For this exercise we computed the maximum zone-centre phonon frequency without LO shift and lattice parameter c of 7 crystals of space group C2 that contain nitrogen with PET-OMat-S+D3(BJ), using UPET 0.3.1, and collected the results in the following table. Only the mean atomic mass stands apart here, as it is obtained from the formula and not from the calculations.

```json
[
  {"crystal": "TaNbN2", "mean atomic mass (u)": 75.5, "max. phonon at Γ, no LO shift (cm⁻¹)": 595.78, "c (Å)": 6.4836},
  {"crystal": "Si3Sn3N8", "mean atomic mass (u)": 39.5, "max. phonon at Γ, no LO shift (cm⁻¹)": 926.88, "c (Å)": 6.7538},
  {"crystal": "AlB5P3N3", "mean atomic mass (u)": 18.0, "max. phonon at Γ, no LO shift (cm⁻¹)": 1272.82, "c (Å)": 8.8479},
  {"crystal": "Si3Ge3N8", "mean atomic mass (u)": 29.6, "max. phonon at Γ, no LO shift (cm⁻¹)": 913.32, "c (Å)": 6.5667},
  {"crystal": "In5As3N2", "mean atomic mass (u)": 82.7, "max. phonon at Γ, no LO shift (cm⁻¹)": 485.76, "c (Å)": 8.8419},
  {"crystal": "AlB5Sb3N3", "mean atomic mass (u)": 40.7, "max. phonon at Γ, no LO shift (cm⁻¹)": 1245.19, "c (Å)": 10.2194},
  {"crystal": "AlB5As3N3", "mean atomic mass (u)": 29.0, "max. phonon at Γ, no LO shift (cm⁻¹)": 1268.08, "c (Å)": 9.5063}
]
```

Crystals with a higher maximum zone-centre phonon frequency without LO shift tend to have a lower mean atomic mass. You can see an exception in AlB5Sb3N3 and Si3Ge3N8: AlB5Sb3N3 has the higher maximum zone-centre phonon frequency without LO shift of the two, 1245.19 cm⁻¹ compared with 913.32 cm⁻¹, and still its mean atomic mass (40.7 u) is higher than that of Si3Ge3N8 (29.6 u).

The series AlB5P3N3 1272.82 cm⁻¹, AlB5As3N3 1268.08 cm⁻¹, AlB5Sb3N3 1245.19 cm⁻¹ shows what happens when one element moves down its group: the maximum zone-centre phonon frequency without LO shift falls with every step. A mean maximum zone-centre phonon frequency without LO shift of 1262.03 cm⁻¹ is found for the 3 crystals that contain boron, against 730.43 cm⁻¹ for all the others.